For 8 crystals with the bcc structure I ran SevenNet-0 calculations in SevenNet. The table gives the resulting density and volume per atom.

| crystal | density (g/cm³) | volume per atom (Å³) |
|---|---|---|
| Au | 17.9 | 18.27 |
| Ag | 9.9 | 18.10 |
| Ni | 9.0 | 10.86 |
| In | 6.8 | 27.84 |
| V | 6.3 | 13.49 |
| Ga | 6.1 | 19.10 |
| Ti | 4.6 | 17.20 |
| Al | 2.7 | 16.67 |

There is no obvious link between the density and the volume per atom in these data. Density is the mean atomic mass divided by the volume per atom. With mass in u and volume in Å³, multiplying by 1.6605 gives g/cm³. The volume per atom ranges from 10.86 Å³ for Ni to 27.84 Å³ for In.